Calculated distance to the site's neighbours and change in volume per atom for mercury-doped crystals

This log entry collects the distance to the site's neighbours and change in volume per atom of 10 mercury-doped crystals, calculated at the r2SCAN level in GPAW.

```
crystal	crystal structure	defect	mean distance to neighbours (Å)	change in volume (%)
BPS4	I-4	Hg-doped, cell of 30 atoms	2.481	6.0
AlIn4As3P2	R3m	Hg-doped, cell of 30 atoms	2.611	-0.1
Al2GaAs3	P3m1	Hg-doped, cell of 24 atoms	2.612	1.6
AlGaInAs3	Cm	Hg-doped, cell of 24 atoms	2.621	1.6
InAs	zinc blende	Hg-doped, cell of 32 atoms	2.641	-0.1
Ga3SbAsP	P3m1	Hg-doped, cell of 24 atoms	2.673	1.1
Li8AlGa3Rh4	P-43m	Hg-doped, cell of 32 atoms	2.696	2.2
Ti2NbAl9	C2/m	Hg-doped, cell of 24 atoms	2.878	2.0
Al	fcc	Hg-doped, cell of 27 atoms	2.881	1.8
Li2Ga	Cmcm	Hg-doped, cell of 36 atoms	2.935	1.1
```

Plotted against each other, change in volume per atom and distance to the site's neighbours scatter without a clear trend in this set. Mean change in volume per atom: 0.8 % for the 5 crystals that contain arsenic, 2.6 % for all others.